For this exercise we computed the minimum direct gap, mean nearest-neighbour distance and ionisation energy of 7 films with (11-20) faces that contain nitrogen with r2SCAN, using VASP, and collected the results in the following table.

\begin{tabular}{lrrrrr}
\hline
crystal & crystal structure & film & minimum direct gap (eV) & mean nearest-neighbour distance (Å) & ionisation energy (eV) \\
\hline
GaAlN2(11-20) & P3m1 & 4.7 Å & 1.97 & 1.8421 & 5.62 \\
MgSiN2(11-20) & R-3m & 4.2 Å & 0.86 & 1.8827 & 4.09 \\
InAlN2(11-20) & R3m & 8.3 Å & 1.17 & 1.9117 & 5.23 \\
AlGaPN(11-20) & P3m1 & 7.0 Å & 1.58 & 1.9776 & 5.46 \\
Ga2PN(11-20) & R3m & 5.3 Å & 1.09 & 2.0089 & 5.39 \\
CdSiSbN(11-20) & P3m1 & 7.8 Å & 1.30 & 2.0200 & 5.00 \\
Ga2AsN(11-20) & P3m1 & 5.4 Å & 1.23 & 2.0337 & 5.28 \\
\hline
\end{tabular}

As for the ionisation energy, the two ends of the range are marked by GaAlN2(11-20) with 5.62 eV and by MgSiN2(11-20) with 4.09 eV. As a rule, though not without exceptions, the crystals whose ionisation energy is higher are also those whose minimum direct gap is larger. Not every pair follows the trend. Compare Ga2PN(11-20) and CdSiSbN(11-20): the ionisation energy is 5.39 eV for Ga2PN(11-20) and 5.00 eV for CdSiSbN(11-20), while the minimum direct gap is 1.09 eV and 1.30 eV, so here the minimum direct gap is smaller for the crystal whose ionisation energy is higher.